### Computed mean nearest-neighbour distance and density for crystals that contain lead

Using PET-MAD-S 1.6+D3(BJ) in UPET, we calculated the mean nearest-neighbour distance and density of 9 crystals that contain lead, and the results are collected in the table below. The mean atomic mass is given by the formula of each crystal, not by the calculations.

<table>
<tr><th>crystal</th><th>mean nearest-neighbour distance (Å)</th><th>mean atomic mass (u)</th><th>density (g/cm³)</th></tr>
<tr><td>Ca2SnPbF8 (P4mm)</td><td>2.2392</td><td>46.5</td><td>5.172</td></tr>
<tr><td>Sr2SnPbF8 (P4mm)</td><td>2.2818</td><td>54.4</td><td>5.724</td></tr>
<tr><td>TiPbCl6 (R3)</td><td>2.4074</td><td>58.5</td><td>3.520</td></tr>
<tr><td>Ba2SnPbF8 (P4mm)</td><td>2.3433</td><td>62.7</td><td>6.066</td></tr>
<tr><td>ZrTiPb2O6 (P4mm)</td><td>2.0365</td><td>64.9</td><td>7.959</td></tr>
<tr><td>Si2GePb3C6 (P31m)</td><td>1.9843</td><td>68.5</td><td>7.915</td></tr>
<tr><td>MgPbSeS (P-6m2)</td><td>2.8026</td><td>85.6</td><td>6.142</td></tr>
<tr><td>CsPbBr3 (cubic perovskite)</td><td>3.1941</td><td>116.0</td><td>4.689</td></tr>
<tr><td>CaPbI4 (P2/m)</td><td>3.1493</td><td>125.8</td><td>5.054</td></tr>
</table>

The mean nearest-neighbour distance spans the range from 1.9843 Å for Si2GePb3C6 to 3.1941 Å for CsPbBr3. A higher density tends to go with a smaller mean nearest-neighbour distance in this table. One pair that breaks the pattern is MgPbSeS and Ca2SnPbF8. Although MgPbSeS has a higher density (6.142 g/cm³, compared with 5.172 g/cm³ for Ca2SnPbF8), its mean nearest-neighbour distance is larger (2.8026 Å, compared with 2.2392 Å). CaPbI4 and TiPbCl6 break the pattern too: CaPbI4 has the higher density (5.054 g/cm³ against 3.520 g/cm³), yet its mean nearest-neighbour distance, at 3.1493 Å, is larger than that of TiPbCl6 (2.4074 Å). The series Ca2SnPbF8 2.2392 Å, Sr2SnPbF8 2.2818 Å, Ba2SnPbF8 2.3433 Å shows the mean nearest-neighbour distance increasing steadily as one element is swapped for the next one down its group.